## Electron mean free path at 300 K, maximum zone-centre phonon frequency without LO shift and phonon-limited resistivity at 300 K across crystals that contain titanium

The table below lists the electron mean free path at 300 K, maximum zone-centre phonon frequency without LO shift and phonon-limited resistivity at 300 K of 6 crystals that contain titanium, calculated with PBEsol in the unnamed code.

\begin{tabular}{lrrr}
\hline
crystal & electron mean free path at 300 K (nm) & max. phonon at Γ, no LO shift (cm⁻¹) & resistivity from phonons at 300 K (μΩ cm) \\
\hline
Ti2InC (P6\_3/mmc) & 18.63 & 650 & 12 \\
TiNbCo6 (P-6m2) & 5.55 & 308 & 18 \\
Ti3Ru (Cmcm) & 3.46 & 308 & 36 \\
Ti5Cu3 (P4/mmm) & 4.92 & 297 & 38 \\
TiMoN2 (P312) & 5.10 & 623 & 44 \\
TiAl6W (P4/mmm) & 7.86 & 374 & 47 \\
\hline
\end{tabular}

- As a rule, the electron mean free path at 300 K and the maximum zone-centre phonon frequency without LO shift go up together here, though not in every case.
- It does not hold for TiNbCo6 and TiMoN2. Here the crystal with the longer electron mean free path at 300 K, TiNbCo6 (5.55 nm against 5.10 nm), is also the one whose maximum zone-centre phonon frequency without LO shift is lower (308 cm⁻¹ against 623 cm⁻¹).
- The highest maximum zone-centre phonon frequency without LO shift belongs to Ti2InC, and the lowest to Ti5Cu3.